Films with (100) faces and their density of states near the Fermi level and work function

What follows is a table of 13 films with (100) faces with their density of states near the Fermi level and work function. None of the values is measured. All were calculated at the PBEsol level using Quantum ESPRESSO. For the structures themselves we relied on a previous relaxation with PBE.

```
crystal,crystal structure,film,DOS within 0.2 eV of the Fermi level (states/eV per atom),work function (eV)
WO2(100),–,"10 Å, O at the surface",0.33,5.944
OsB2(100),Pmmn,8.7 Å,0.26,5.129
TiNbO4(100),Cmmm,10.0 Å,0.46,4.845
TiPt(100),Pmma,4.6 Å,1.55,4.603
Ag3Sn(100),–,"7 Å, Ag at the surface",0.32,4.465
W3Mo2(100),C2/m,19.5 Å,0.65,4.406
Ni2PbSb3(100),–,"10 Å, Pb at the surface",0.64,4.070
Mg3Zn5In2(100),–,"8 Å, In at the surface",0.34,4.058
TaV(100),Cmmm,4.8 Å,0.98,3.724
MgW(100),Cmmm,11.8 Å,0.79,3.674
MgZn(100),–,"8 Å, Mg at the surface",0.40,3.537
TiSi(100),Pnma,16.3 Å,0.52,3.003
Ba2PdO3(100),Immm,9.7 Å,0.28,2.562
```

The density of states near the Fermi level and the work function do not appear to be connected in any evident way here.